Here are 14 films with (11-20) faces that contain silver. For each one we give the work function, surface energy and mean nearest-neighbour distance, calculated with PBE in VASP 6.6.1.

\begin{tabular}{lrrrrr}
\hline
crystal & crystal structure & film & work function (eV) & surface energy (J/m²) & mean nearest-neighbour distance (Å) \\
\hline
AgBiAsI(11-20) & P3m1 & 6.4 Å & 4.75 & 0.3 & 2.75 \\
InAg(11-20) & P3m1 & 9.8 Å & 3.88 & 0.4 & 2.87 \\
Cd2AgAuSb2(11-20) & R3m & 7.1 Å & 4.48 & 0.5 & 2.81 \\
InAg2(11-20) & R-3m & 6.3 Å & 4.16 & 0.5 & 2.88 \\
Zn3Ag(11-20) & P-6m2 & 7.2 Å & 4.23 & 0.8 & 2.64 \\
AlAg(11-20) & WC type & 8.9 Å & 4.08 & 0.9 & 2.72 \\
AgAu(11-20) & WC type & 4.4 Å & 4.85 & 0.9 & 2.85 \\
Ag(11-20) & hcp & 4.4 Å & 4.26 & 0.9 & 2.84 \\
NiAg(11-20) & WC type & 8.2 Å & 4.22 & 1.0 & 2.50 \\
AlCuAg(11-20) & R3m & 5.7 Å & 4.10 & 1.0 & 2.52 \\
CoAg(11-20) & R-3m & 8.1 Å & 4.16 & 1.0 & 2.51 \\
Al2NiAg(11-20) & R3m & 8.6 Å & 4.21 & 1.1 & 2.53 \\
AlCoAg(11-20) & P3m1 & 7.0 Å & 4.27 & 1.1 & 2.48 \\
AgRu(11-20) & WC type & 8.1 Å & 4.32 & 1.1 & 2.55 \\
\hline
\end{tabular}

Compare the surface energy with the mean nearest-neighbour distance. On the whole, a higher surface energy comes with a smaller mean nearest-neighbour distance. Compare AgAu(11-20) with AgBiAsI(11-20). The surface energy is 0.9 J/m² for AgAu(11-20) and 0.3 J/m² for AgBiAsI(11-20). By the tendency, you would expect the opposite of what we find: the mean nearest-neighbour distance of AgAu(11-20) is larger, 2.85 Å against 2.75 Å. InAg2(11-20) has the largest mean nearest-neighbour distance in the table, at 2.88 Å. AlCoAg(11-20) has the smallest mean nearest-neighbour distance, at 2.48 Å.